## Longitudinal speed of sound, Young's modulus, mean nearest-neighbour distance and Debye temperature of crystals of two elements: calculated values

The table lists 11 crystals of two elements together with their longitudinal speed of sound, Young's modulus, mean nearest-neighbour distance and Debye temperature. All values were calculated with PBEsol in ABINIT 10.8.3.

| crystal | structure | longitudinal speed of sound (km/s) | Young's modulus (GPa) | mean nearest-neighbour distance (Å) | elastic Debye temperature (K) |
|---|---|---|---|---|---|
| ScF3 | ReO3 type | 7.7 | 112 | 2.01 | 534 |
| NbC | rock salt | 8.8 | 526 | 2.23 | 771 |
| BeTe | zinc blende | 4.8 | 103 | 2.43 | 337 |
| Li2S | antifluorite | 7.2 | 80 | 2.45 | 593 |
| AlAs | zinc blende | 5.8 | 100 | 2.46 | 382 |
| HgS | zinc blende | 3.3 | 44 | 2.55 | 165 |
| MgS | rock salt | 7.5 | 132 | 2.59 | 571 |
| CdSe | zinc blende | 3.6 | 42 | 2.64 | 182 |
| GaSb | zinc blende | 4.0 | 76 | 2.65 | 253 |
| HgSe | zinc blende | 3.0 | 40 | 2.66 | 147 |
| HfOs | CsCl type | 4.7 | 315 | 2.79 | 336 |

For HfOs the mean nearest-neighbour distance is 2.79 Å, the largest value in the table. For ScF3 it is 2.01 Å, the smallest value. Compare any two crystals in the table. In most cases, the one with the higher longitudinal speed of sound has the smaller mean nearest-neighbour distance. An example against the trend is MgS compared with BeTe. With 7.5 km/s against 4.8 km/s, MgS has the higher longitudinal speed of sound. Its mean nearest-neighbour distance, however, is larger: 2.59 Å against 2.43 Å.